Calculated change in volume per atom and distance to the site's neighbours for point defects in crystals that contain tungsten

The table contains 11 point defects in crystals that contain tungsten together with their change in volume per atom and distance to the site's neighbours, which were calculated with rev-vdW-DF2 in VASP.

```
crystal      crystal structure                                                                defect  change in volume (%)  mean distance to neighbours (Å)
W2Te3Se                   P3m1                                                              8.33% Cl                -1.563                            2.499
W4Te3Se5                  P3m1                                                                 20% P                -1.399                            2.410
TiWTe4                   P-6m2                                            As-doped, cell of 24 atoms                -1.344                            2.558
TiWMoS6                   P3m1                                                              16.7% As                -0.583                            2.602
NbWSe4                   P-3m1                                            Cr-doped, cell of 36 atoms                -0.529                            2.481
WS2                   P6_3/mmc                                             C-doped, cell of 24 atoms                -0.482                            2.035
WSeO                     P-6m2                                                              12.5% Nb                -0.469                            2.161
W2Mo2Te3Se5               P3m1                                            Cl-doped, cell of 36 atoms                -0.337                            2.556
WMoO6                       Pm                                             N-doped, cell of 32 atoms                 0.619                            1.971
WMo3Te7S                  P3m1                                                              11.1% Bi                 2.975                            3.035
WMoTe4                   P-6m2  Bi-doped, −1.6% biaxial strain in the (0001) plane, cell of 24 atoms                 5.311                            3.069
```

Within this set of crystals, distance to the site's neighbours and change in volume per atom showed no clear connection. The mean change in volume per atom was 1.597 % for the 5 crystals that contain molybdenum and -0.964 % for the remaining ones.